### Results for crystals of space group P3m1 that contain nitrogen: formation energies

The following 6 crystals of space group P3m1 that contain nitrogen were calculated with PBE+D3(BJ) in Quantum ESPRESSO, and the table gives their formation energies. The mean atomic mass requires no calculation beyond the formula of each crystal.

\begin{tabular}{lrr}
\hline
crystal & formation energy (eV/atom) & mean atomic mass (u) \\
\hline
AlB2N3 & -0.704 & 15.10 \\
AlB3SbN3 & -0.517 & 27.90 \\
CuBiNF & -0.159 & 76.38 \\
AgBiNF & 0.100 & 87.46 \\
AuBiNF & 0.133 & 109.74 \\
Ga2InB3N6 & 0.283 & 30.89 \\
\hline
\end{tabular}

The mean atomic mass and the formation energy broadly rise together: a higher mean atomic mass usually comes with a higher formation energy. AgBiNF and Ga2InB3N6 do not follow this tendency. AgBiNF has the higher mean atomic mass (87.46 u against 30.89 u), but its formation energy (0.100 eV/atom) is lower than that of Ga2InB3N6 (0.283 eV/atom). At the upper end of the formation energy range is Ga2InB3N6 with 0.283 eV/atom. At the lower end is AlB2N3 with -0.704 eV/atom. The formation energy increases steadily along the series CuBiNF -0.159 eV/atom, AgBiNF 0.100 eV/atom, AuBiNF 0.133 eV/atom. A mean formation energy of -0.313 eV/atom is found for the 3 crystals that contain boron, and one of 0.025 eV/atom for the rest.